Calculated minimum direct gaps of crystals of space group P3m1

Calculations with G0W0@PBE in VASP 6.6.1 yield the minimum direct gaps of 17 crystals of space group P3m1, which the table collects. The structures entering these calculations are those obtained earlier by relaxation with r2SCAN. The mean atomic mass requires no calculation of the crystal. It follows from the formula alone.

```
crystal    mean atomic mass (u)  minimum direct gap (eV)
Al5BN6                    19.15                      5.7
CsMgBiH6                  41.36                      5.0
KMgBiH6                   30.94                      4.6
SiC2                      17.37                      4.2
LaAlO3                    42.78                      4.1
Ga3AlN4                   36.52                      3.6
ScInO3                    41.55                      3.3
Zn2BeSe2S                 54.96                      3.0
Si5Ge                     35.51                      2.1
Zn2CdSe2S                 72.20                      1.9
InAlN2                    42.45                      1.8
Ga2InBN4                  40.14                      1.7
InBN2                     38.41                      1.6
Ga3AlAs4                  66.98                      1.4
SnC                       65.36                      1.3
InAlSb2                   96.33                      0.9
HgPbTe2                  165.75                      0.8
```

The mean atomic mass and the minimum direct gap mostly move in opposite directions: crystals with a higher mean atomic mass usually show a smaller minimum direct gap. Compare LaAlO3 and InBN2: the first has the higher mean atomic mass, 42.78 u against 38.41 u, but its minimum direct gap is larger, 4.1 eV against 1.6 eV.

With 5.7 eV, Al5BN6 has the largest minimum direct gap of all, while the minimum direct gap of HgPbTe2, 0.8 eV, is the smallest in the table. Similar mean atomic masses, 42.78 u and 42.45 u, go with clearly different minimum direct gaps in LaAlO3 and InAlN2: 4.1 eV and 1.8 eV.